## Exercise: volume per atom, elastic constant C13, elastic constant C33 and transverse speed of sound for a set of crystals that contain oxygen

Using SevenNet with SevenNet-l3i5, the volume per atom, elastic constant C13, elastic constant C33 and transverse speed of sound were calculated for each of 12 crystals that contain oxygen, and the table records the results.

| crystal | structure | volume per atom (Å³) | C13 (GPa) | C33 (GPa) | transverse speed of sound (km/s) |
|---|---|---|---|---|---|
| LaLuAl2O6 | P4/mmm | 10.49 | 134.74 | 322.56 | 3.9 |
| Sr3Zr2SnO9 | P4/mmm | 14.51 | 74.13 | 303.68 | 4.0 |
| CaSn2PbO6 | P4/mmm | 13.75 | 80.93 | 274.73 | 3.3 |
| NaLiTa2O6 | R32 | 11.63 | 89.07 | 238.17 | 3.4 |
| Ba2HfPbO6 | P4/mmm | 15.63 | 66.43 | 237.35 | 3.1 |
| Y2ScAlO6 | P-6m2 | 13.00 | 124.26 | 236.83 | 4.0 |
| Zn2GePbO6 | R3 | 11.47 | 103.16 | 223.65 | 2.9 |
| In2CO | P-6m2 | 15.75 | 70.61 | 183.68 | 2.5 |
| KNaNb2O6 | R3 | 13.36 | 62.19 | 182.81 | 2.3 |
| LaLuYScO6 | R3 | 16.05 | 56.53 | 171.94 | 3.2 |
| Ba3MgP2O | P4/mmm | 32.67 | 22.11 | 104.07 | 2.0 |
| Sr2TiPbO6 | P4mm | 15.06 | 52.21 | 39.86 | 2.2 |

Crystals with a higher transverse speed of sound mostly had a higher elastic constant C33 as well, though the tendency was not strict. One exception was Y2ScAlO6. Its transverse speed of sound of 4.0 km/s was higher than the 3.3 km/s of CaSn2PbO6, but its elastic constant C33 of 236.83 GPa was lower than the 274.73 GPa of CaSn2PbO6.